Crystals of space group P3m1, mean nearest-neighbour distance and elastic constant C12

I ran GFN1-xTB calculations in tblite for 14 crystals of space group P3m1, and the table collects their mean nearest-neighbour distance and elastic constant C12.

```
crystal     mean nearest-neighbour distance (Å)  C12 (GPa)
In4AsP3                                   2.588      50.84
Ge15Pb                                    2.521      50.82
AlIn3P4                                   2.512      50.52
Si2Ge4SnPb                                2.511      54.84
Ge7Sn                                     2.506      53.25
GaIn2AsP2                                 2.504      45.72
Si5GeSn2                                  2.482      49.20
SiGe2                                     2.469      50.50
Si8Ge3Sn                                  2.443      50.40
Al4Ga2As5P                                2.420      48.85
Al3As2P                                   2.394      47.85
Al3BAs2P2                                 2.255      59.80
AlB5As2P4                                 1.966      59.43
Ge5C7                                     1.793     111.53
```

Mean nearest-neighbour distance does not follow elastic constant C12 in any obvious way in these data. Elastic constant C12 ranges from 45.72 GPa for GaIn2AsP2 up to 111.53 GPa for Ge5C7.